The following table summarizes calculated band gap, effective electron mass and effective hole mass for 14 crystals that contain cadmium. The calculations employed PBEsol as implemented in CP2K 2026.2. Prior to these calculations, all structures had been relaxed using r2SCAN.

<table>
<tr><th>crystal</th><th>structure</th><th>band gap (eV)</th><th>electron mass (mₑ)</th><th>hole mass (mₑ)</th></tr>
<tr><td>CaCdC2O6</td><td>R-3</td><td>3.5</td><td>0.837</td><td>1.955</td></tr>
<tr><td>MgCdSiGeO6</td><td>R3</td><td>3.0</td><td>0.300</td><td>1.962</td></tr>
<tr><td>HfCdO3</td><td>C2/m</td><td>2.5</td><td>0.397</td><td>1.465</td></tr>
<tr><td>Zn2CdS3</td><td>Cmc2_1</td><td>1.6</td><td>0.145</td><td>0.373</td></tr>
<tr><td>ZrCdN2</td><td>P3m1</td><td>1.2</td><td>0.242</td><td>0.405</td></tr>
<tr><td>CdHg5S6</td><td>P1</td><td>1.2</td><td>0.593</td><td>1.394</td></tr>
<tr><td>ZnCd3SeS3</td><td>Pm</td><td>1.0</td><td>0.100</td><td>0.276</td></tr>
<tr><td>TiCdN2</td><td>P3m1</td><td>0.6</td><td>0.264</td><td>0.360</td></tr>
<tr><td>Mg3Cd3Te5Se</td><td>P3m1</td><td>0.6</td><td>0.103</td><td>0.265</td></tr>
<tr><td>CdHg5Te6</td><td>P1</td><td>0.6</td><td>0.483</td><td>0.539</td></tr>
<tr><td>CdHg3Pb2Te4Se2</td><td>Cm</td><td>0.5</td><td>0.182</td><td>0.515</td></tr>
<tr><td>ZnCd6Te6Se</td><td>Cm</td><td>0.5</td><td>0.046</td><td>0.117</td></tr>
<tr><td>Cd3HgS4</td><td>P3m1</td><td>0.4</td><td>0.063</td><td>0.183</td></tr>
<tr><td>MgZn2CdO4</td><td>R3m</td><td>0.3</td><td>0.101</td><td>0.317</td></tr>
</table>

In general, the effective hole mass is larger where the effective electron mass is larger, although the relation is not strict. This tendency is not without exceptions. Although CdHg5S6 has the larger effective electron mass (0.593 mₑ against 0.300 mₑ for MgCdSiGeO6), its effective hole mass of 1.394 mₑ is smaller than that of MgCdSiGeO6, 1.962 mₑ. Another deviation is found for TiCdN2 relative to CdHg3Pb2Te4Se2. Despite a larger effective electron mass (0.264 mₑ versus 0.182 mₑ), TiCdN2 has an effective hole mass of 0.360 mₑ, which is smaller than the 0.515 mₑ obtained for CdHg3Pb2Te4Se2.